Results for crystals that contain selenium: minimum direct gaps

Below are 14 crystals that contain selenium with their minimum direct gaps. The values come from calculations with r2SCAN+D3(BJ), run in GPAW. The mean atomic mass comes from the chemical formula, not from the calculations.

| crystal | structure | mean atomic mass (u) | minimum direct gap (eV) |
|---|---|---|---|
| Na2Se | antifluorite | 42 | 2.737 |
| Al2GeSe | I-42d | 51 | 1.710 |
| ZnSe | P4/nmm | 72 | 2.070 |
| GeAsSe | Pnna | 76 | 1.939 |
| SnSeS | C2/m | 77 | 1.426 |
| CdSe4S | Pmn2_1 | 77 | 0.903 |
| Ga5In3Se6S2 | P3m1 | 77 | 1.230 |
| ScInSe3 | P3m1 | 79 | 1.340 |
| In2SeS | P3m1 | 85 | 1.010 |
| Sc2Sb2Te3Se3 | Pm | 95 | 0.559 |
| ZnHgSe2 | P-3m1 | 106 | 0.790 |
| Sb2Te2Se | P-1 | 116 | 0.266 |
| Bi2Se2O | P4/nmm | 118 | 0.953 |
| Bi2Te2Se | Cm | 150 | 0.681 |

Most pairs of crystals follow one pattern. The one with the higher mean atomic mass has the smaller minimum direct gap. This does not hold for Bi2Se2O and Sc2Sb2Te3Se3. Bi2Se2O has the higher mean atomic mass of the two, 118 u against 95 u. Its minimum direct gap of 0.953 eV is larger than the 0.559 eV of Sc2Sb2Te3Se3. GeAsSe and CdSe4S nearly match in mean atomic mass, at 76 u and 77 u. They differ clearly in minimum direct gap, at 1.939 eV and 0.903 eV. Crystals that contain tellurium, 3 of them, have a mean minimum direct gap of 0.502 eV. The remaining ones have a mean of 1.464 eV.